None of the values below were measured. The Debye temperature, volume per atom and bulk modulus of these 12 crystals that contain cadmium were calculated with PET-MAD-S 1.6 in UPET.

```
crystal	elastic Debye temperature (K)	volume per atom (Å³)	bulk modulus (GPa)
Rb2CdI2Cl2 (I4/mmm)	139	36.3	17.3
Cd5Pb3Te8 (Cm)	122	36.0	25.6
CsCdCl3 (cubic perovskite)	222	29.0	33.8
Mg2Cd4Te5S (Cm)	180	32.6	39.8
HgCdSe2 (R3m)	157	29.3	47.2
Cd5PbTe6 (C2/m)	187	29.2	47.4
MgCdSeS (Pmm2)	239	25.7	53.4
CdSnAs2 (I-42d)	217	28.4	53.8
Zn3CdTeSeS2 (Cm)	252	23.9	57.8
Cd4PbS5 (I4/mmm)	273	21.5	69.8
Zr2CdHgS6 (R32)	300	22.6	88.9
CdIrSi3 (I4mm)	283	16.2	123.7
```

By and large, the larger the volume per atom, the lower the bulk modulus. HgCdSe2 and CsCdCl3 go against this tendency. HgCdSe2 has the larger volume per atom (29.3 Å³ against 29.0 Å³), yet its bulk modulus is higher than that of CsCdCl3: 47.2 GPa compared with 33.8 GPa. Looking at bulk modulus alone, CdIrSi3 leads with 123.7 GPa, and Rb2CdI2Cl2 trails with 17.3 GPa.